### Calculated Young's modulus, elastic constant C13, elastic constant C33 and elastic constant C44 of crystals of four elements

Unnamed-code calculations with rVV10 gave the Young's modulus, elastic constant C13, elastic constant C33 and elastic constant C44 of the 12 crystals of four elements in the table.

```json
[
  {"crystal": "TiSnPb2O6", "structure": "P4mm", "Young's modulus (GPa)": 93.0, "C13 (GPa)": 67, "C33 (GPa)": 52.08, "C44 (GPa)": 38.1},
  {"crystal": "Pt4SeS3O4", "structure": "P3m1", "Young's modulus (GPa)": 115.7, "C13 (GPa)": 43, "C33 (GPa)": 70.76, "C44 (GPa)": 31.4},
  {"crystal": "GeBi2Sb2Te7", "structure": "P-3m1", "Young's modulus (GPa)": 55.0, "C13 (GPa)": 25, "C33 (GPa)": 46.79, "C44 (GPa)": 28.5},
  {"crystal": "GeSnSb4Te8", "structure": "R-3m", "Young's modulus (GPa)": 55.5, "C13 (GPa)": 25, "C33 (GPa)": 45.76, "C44 (GPa)": 28.4},
  {"crystal": "Bi5SbTe7Se2", "structure": "P3m1", "Young's modulus (GPa)": 50.6, "C13 (GPa)": 25, "C33 (GPa)": 43.88, "C44 (GPa)": 25.3},
  {"crystal": "NiIClO8", "structure": "R3", "Young's modulus (GPa)": 42.5, "C13 (GPa)": 12, "C33 (GPa)": 32.72, "C44 (GPa)": 17.6},
  {"crystal": "WMoSe2S2", "structure": "P-6m2", "Young's modulus (GPa)": 86.4, "C13 (GPa)": 13, "C33 (GPa)": 56.33, "C44 (GPa)": 14.1},
  {"crystal": "ZrWTe2S2", "structure": "P-6m2", "Young's modulus (GPa)": 29.8, "C13 (GPa)": 16, "C33 (GPa)": 54.12, "C44 (GPa)": 12.4},
  {"crystal": "NbReMo2S8", "structure": "P-6m2", "Young's modulus (GPa)": 67.5, "C13 (GPa)": 12, "C33 (GPa)": 62.91, "C44 (GPa)": 12.3},
  {"crystal": "V2TeSe2S", "structure": "P3m1", "Young's modulus (GPa)": 48.9, "C13 (GPa)": 19, "C33 (GPa)": 44.98, "C44 (GPa)": 12.1},
  {"crystal": "Zr2TeSe2S", "structure": "P3m1", "Young's modulus (GPa)": 35.1, "C13 (GPa)": 16, "C33 (GPa)": 32.87, "C44 (GPa)": 5.2},
  {"crystal": "Zr4Te3Se3S2", "structure": "P3m1", "Young's modulus (GPa)": 27.6, "C13 (GPa)": 17, "C33 (GPa)": 36.90, "C44 (GPa)": 3.8}
]
```

A higher Young's modulus generally goes with a higher elastic constant C44 here, though not in every case. Not every pair fits. Although the Young's modulus of WMoSe2S2 is higher than that of GeBi2Sb2Te7 (86.4 GPa, 55.0 GPa), its elastic constant C44, 14.1 GPa, is lower than the 28.5 GPa of GeBi2Sb2Te7.